### Mean nearest-neighbour distance and surface energy in films with (100) faces

The mean nearest-neighbour distance and surface energy of 10 films with (100) faces follow. They were calculated with LAMMPS 22 Jul 2025, using MEAM.

\begin{tabular}{lrrrr}
\hline
crystal & crystal structure & film & mean nearest-neighbour distance (Å) & surface energy (J/m²) \\
\hline
FeCo(100) & Cmmm & 7.0 Å & 2.40 & 2.5 \\
Fe2Co(100) & Fmmm & 4.3 Å & 2.42 & 2.4 \\
CrNi3(100) & I4/mmm & 3.5 Å & 2.40 & 1.9 \\
CuPt(100) & C2/m & 6.6 Å & 2.54 & 1.9 \\
Co2Cu(100) & I4/mmm & 6.4 Å & 2.43 & 1.9 \\
CoPd(100) & C2/m & 8.7 Å & 2.55 & 1.8 \\
NiPt(100) & C2/m & 8.7 Å & 2.58 & 1.7 \\
TiAl3(100) & I4/mmm & 11.5 Å & 2.83 & 1.5 \\
CoCu(100) & C2/m & 14.4 Å & 2.50 & 1.5 \\
Li4Mg(100) & C2/m & 13.7 Å & 2.86 & 0.4 \\
\hline
\end{tabular}

In most cases a larger mean nearest-neighbour distance goes with a lower surface energy. This is a tendency, not a law. Not every pair fits. For CoPd(100) the mean nearest-neighbour distance is 2.55 Å and the surface energy is 1.8 J/m². For CoCu(100) they are 2.50 Å and 1.5 J/m². The surface energy of CoPd(100) is higher, although its mean nearest-neighbour distance is larger.